The following table gathers 9 crystals of four elements. For each of them, the lattice thermal conductivity at 300 K, Young's modulus and elastic constant C13 were obtained by calculation with PET-MAD-S 1.6 in UPET.

```
crystal             lattice thermal conductivity at 300 K (W/(m K))  Young's modulus (GPa)  C13 (GPa)
Cd4Te2SeS (P3m1)                                                3.1                  39.89         31
Cu2AgSbSe4 (I-42m)                                              1.2                  42.63         52
In3SbAsP (P3m1)                                                11.6                  62.78         32
Ga2InSb2As (I-4m2)                                             11.0                  70.14         37
Al3SbAsP (P3m1)                                                31.4                  90.90         34
Ga3SbAsP (P3m1)                                                21.1                  95.62         30
Al3B2As3P2 (R3m)                                               31.0                 148.48         43
ScAl2InN4 (I-4)                                                37.0                 207.78        143
B3SbAsP (P3m1)                                                159.5                 258.16         44
```

Crystals with a higher lattice thermal conductivity at 300 K tend to have a higher Young's modulus as well, though the rule is not without exceptions. Cd4Te2SeS is an exception: its lattice thermal conductivity at 300 K is higher than that of Cu2AgSbSe4 (3.1 W/(m K) against 1.2 W/(m K)), yet its Young's modulus is lower, 39.89 GPa against 42.63 GPa. Consider the series B3SbAsP 159.5 W/(m K), Al3SbAsP 31.4 W/(m K), Ga3SbAsP 21.1 W/(m K), In3SbAsP 11.6 W/(m K). One element is replaced by the next one down its group, and each time the lattice thermal conductivity at 300 K decreases. The lattice thermal conductivity at 300 K spans a range from 1.2 W/(m K) for Cu2AgSbSe4 up to 159.5 W/(m K) for B3SbAsP.